Point defects in crystals that contain aluminium: calculated maximum shift of a host atom and defect formation energy

The table below lists the maximum shift of a host atom and defect formation energy of 16 point defects in crystals that contain aluminium, calculated with SevenNet-l3i5 in SevenNet 0.13.0.

| crystal | crystal structure | defect | max. shift of a host atom (Å) | defect formation energy (eV) |
|---|---|---|---|---|
| Al3GaO6 | Cm | Al vacancy (site 2 of 3), cell of 29 atoms | 0.38 | 11.9 |
| AlGaO3 | R3c | Ga vacancy, cell of 39 atoms | 0.20 | 8.6 |
| Al3Ga2InN6 | P3m1 | Ga vacancy (site 1 of 2), cell of 35 atoms | 0.34 | 6.8 |
| AlBN2 | Cm | B vacancy (site 2 of 2), −0.5% biaxial strain in the (001) plane, cell of 31 atoms | 0.38 | 6.7 |
| Sc3AlN4 | C2/m | Al vacancy, cell of 31 atoms | 0.22 | 6.0 |
| Al7As6P | R3m | Al-on-As antisite (site 5 of 6), cell of 42 atoms | 0.14 | 2.9 |
| GaAlP2 | R3m | Al-on-P antisite (next to 1 Al and 3 Ga), cell of 28 atoms | 0.16 | 2.3 |
| AlAs | zinc blende | Al interstitial, cell of 55 atoms | 0.12 | 2.1 |
| Li3Al2Pd3 | Pmm2 | Al vacancy (site 1 of 2), cell of 31 atoms | 0.26 | 1.6 |
| AlCu3 | P2_1/m | Cu vacancy (next to 1 Al and 11 Cu), cell of 31 atoms | 0.06 | 1.1 |
| CaAl2 | cubic Laves | Al vacancy, cell of 23 atoms | 0.05 | 1.0 |
| Al5Co4Ni | P4/m | Co vacancy, cell of 29 atoms | 0.07 | 0.9 |
| Sc3Al3GaIn4BN12 | P3 | Li interstitial, cell of 25 atoms | 0.16 | 0.2 |
| LiAl | R-3m | Li-on-Al antisite, +2% biaxial strain in the (111) plane, cell of 32 atoms | 0.10 | −0.3 |
| AlGaBAs3 | P3m1 | Al-on-Ga antisite, cell of 24 atoms | 0.02 | −0.3 |
| AlIn4AsP4 | R3m | Al-on-In antisite (site 3 of 4), cell of 30 atoms | 0.18 | −0.8 |

On the whole, the larger the maximum shift of a host atom, the higher the defect formation energy. The trend has exceptions. The Al-on-In antisite in AlIn4AsP4 has a larger maximum shift of a host atom than the Cu vacancy in AlCu3 (0.18 Å against 0.06 Å), yet its defect formation energy, −0.8 eV, is lower than that of the Cu vacancy in AlCu3, 1.1 eV.

We treat the defects as neutral, with energies for atoms exchanged with the pure elements.